These are calculated values, not measured ones: band gap, density and mean nearest-neighbour distance for 10 crystals that contain oxygen, computed with LDA using VASP 6.6.1. The mean atomic mass column needs no calculation, since it is fixed by the formula.

```
crystal     structure  band gap (eV)  density (g/cm³)  mean atomic mass (u)  mean nearest-neighbour distance (Å)
KNO3              R32           2.92              2.1                 20.22                                 1.53
CaMnSO2        P4/mmm           0.00              4.2                 31.81                                 2.10
Sc3CuO          Pm-3m           0.00              4.7                 42.88                                 2.30
Mg3Zn2O5         C2/m           2.77              5.1                 28.37                                 2.08
SrO            P4/nmm           3.60              5.5                 51.81                                 2.41
Al3In2CuO8         Cm           0.00              5.5                 35.87                                 1.87
Zr2TiO6          Immm           1.76              6.0                 36.26                                 2.10
Ba2MgWO6        Fm-3m           2.87              7.5                 57.88                                 2.12
NaSrTa2O6        Cmmm           0.00              7.7                 56.85                                 2.11
Zr5Sn3O      P6_3/mcm           0.00              8.1                 92.03                                 2.65
```

Zr5Sn3O has the largest mean nearest-neighbour distance in the table at 2.65 Å, and KNO3 the smallest mean nearest-neighbour distance at 1.53 Å. There is a tendency for the mean atomic mass to be higher where the mean nearest-neighbour distance is larger.

The trend breaks for Sc3CuO and NaSrTa2O6. Although Sc3CuO has the larger mean nearest-neighbour distance of the two (2.30 Å and 2.11 Å), its mean atomic mass is lower, at 42.88 u against 56.85 u. The same happens with SrO and Ba2MgWO6. Although SrO has the larger mean nearest-neighbour distance, 2.41 Å against 2.12 Å, its mean atomic mass of 51.81 u is lower than that of Ba2MgWO6, which is 57.88 u. A close match in mean nearest-neighbour distance does not mean a close mean atomic mass. Mg3Zn2O5 and Ba2MgWO6 have 2.08 Å and 2.12 Å, but 28.37 u and 57.88 u.